Here we compare 15 crystals that contain phosphorus. We calculate their longitudinal speed of sound and density with MACE-MPA-0+D3(BJ), using MACE.

| crystal | structure | longitudinal speed of sound (km/s) | density (g/cm³) |
|---|---|---|---|
| In5AsP4 | I-4m2 | 4.656 | 4.85 |
| Al2Ga5InSb2P6 | Pm | 5.016 | 4.35 |
| AlGaPN | P3m1 | 6.197 | 3.84 |
| ZnCdP2O7 | C2 | 6.253 | 4.55 |
| Ga4SbAsP2 | P-42m | 5.053 | 4.90 |
| Al4Ga2Sb3AsP2 | P1 | 5.258 | 4.26 |
| Hg2GeSnAs3P | P1 | 3.161 | 6.85 |
| Zn4Sn4SbP7 | P1 | 4.916 | 4.75 |
| GaIn3P4 | Amm2 | 5.060 | 4.55 |
| ZnSnSbP | I2_12_12_1 | 4.091 | 5.31 |
| AlGaP2Se8 | C2 | 3.244 | 4.31 |
| Li6AsPO8 | Pm | 6.841 | 2.82 |
| Ca3Ag3AsP2 | P-6 | 4.988 | 5.41 |
| SrHgPBr | Pmm2 | 3.093 | 5.43 |
| ZnSnAsP | I2_12_12_1 | 4.733 | 5.05 |

On the whole, the crystals with the higher density have the lower longitudinal speed of sound. The tendency fails for Ga4SbAsP2 against AlGaP2Se8: the density of Ga4SbAsP2 is higher (4.90 g/cm³ versus 4.31 g/cm³), and still its longitudinal speed of sound is higher (5.053 km/s versus 3.244 km/s). Compare also Ca3Ag3AsP2 and In5AsP4: the density is 5.41 g/cm³ for Ca3Ag3AsP2 and 4.85 g/cm³ for In5AsP4, so Ca3Ag3AsP2 has the higher density. The longitudinal speed of sound, however, is higher for Ca3Ag3AsP2 (4.988 km/s) than for In5AsP4 (4.656 km/s). The 4 crystals that contain tin have a mean density of 5.49 g/cm³, while the others average 4.48 g/cm³.